# Mean nearest-neighbour distance and density for crystals of space group Pm-3m

Calculations with GFN1-xTB in tblite provided the mean nearest-neighbour distance and density for the 12 crystals of space group Pm-3m in the following table. No calculation is needed for the mean atomic mass, which is determined by the formula.

| crystal | mean nearest-neighbour distance (Å) | density (g/cm³) | mean atomic mass (u) |
|---|---|---|---|
| Al4AsP3 | 2.569 | 3.4 | 34.47 |
| Ag4Br3Cl | 2.899 | 6.0 | 88.33 |
| Cu3AgBr4 | 2.774 | 6.0 | 77.27 |
| HfV3C4 | 2.125 | 8.2 | 47.42 |
| Nb15Sn | 2.870 | 8.4 | 94.52 |
| Nb15Ga | 2.847 | 8.4 | 91.46 |
| V4C3N | 2.053 | 6.1 | 31.73 |
| Ga3InP4 | 2.657 | 5.0 | 55.99 |
| Ge | 2.706 | 6.1 | 72.63 |
| TiGa3N4 | 2.151 | 6.5 | 39.13 |
| Cu4Br3Cl | 2.673 | 5.8 | 66.17 |
| Nb15Al | 2.871 | 8.0 | 88.79 |

At 2.899 Å, the mean nearest-neighbour distance of Ag4Br3Cl is the largest in the table, while V4C3N has the smallest, 2.053 Å. There is a tendency for the mean atomic mass to be higher where the mean nearest-neighbour distance is larger. Compared with HfV3C4, Al4AsP3 has the larger mean nearest-neighbour distance (2.569 Å against 2.125 Å), but its mean atomic mass, 34.47 u, is lower than the 47.42 u of HfV3C4.